Films with (11-20) faces: mean nearest-neighbour distance and surface energy

Calculated values of mean nearest-neighbour distance and surface energy are given below for 8 films with (11-20) faces. All were obtained with PET-OMat-S using UPET.

| crystal | crystal structure | film | mean nearest-neighbour distance (Å) | surface energy (J/m²) |
|---|---|---|---|---|
| Ge2Sn3C(11-20) | P3m1 | 4.1 Å | 2.393 | 0.416 |
| HfSiC2(11-20) | P6_3mc | 6.7 Å | 1.909 | 1.420 |
| CdSe(11-20) | NiAs type | 8.1 Å | 2.781 | 0.051 |
| MgZnSeS(11-20) | P3m1 | 8.1 Å | 2.373 | 0.391 |
| InTl(11-20) | R-3m | 5.2 Å | 3.392 | 0.344 |
| MnZnTe2(11-20) | R3m | 6.5 Å | 2.651 | 0.293 |
| TaN(11-20) | WC type | 13.3 Å | 2.181 | 2.584 |
| Al6CoNiRu(11-20) | P3m1 | 8.1 Å | 2.419 | 1.404 |

The mean nearest-neighbour distance is mostly smaller where the surface energy is higher. Against this trend, the mean nearest-neighbour distance of Al6CoNiRu(11-20) (2.419 Å) is larger than that of MgZnSeS(11-20) (2.373 Å), even though the surface energy of Al6CoNiRu(11-20) (1.404 J/m²) is higher than that of MgZnSeS(11-20) (0.391 J/m²).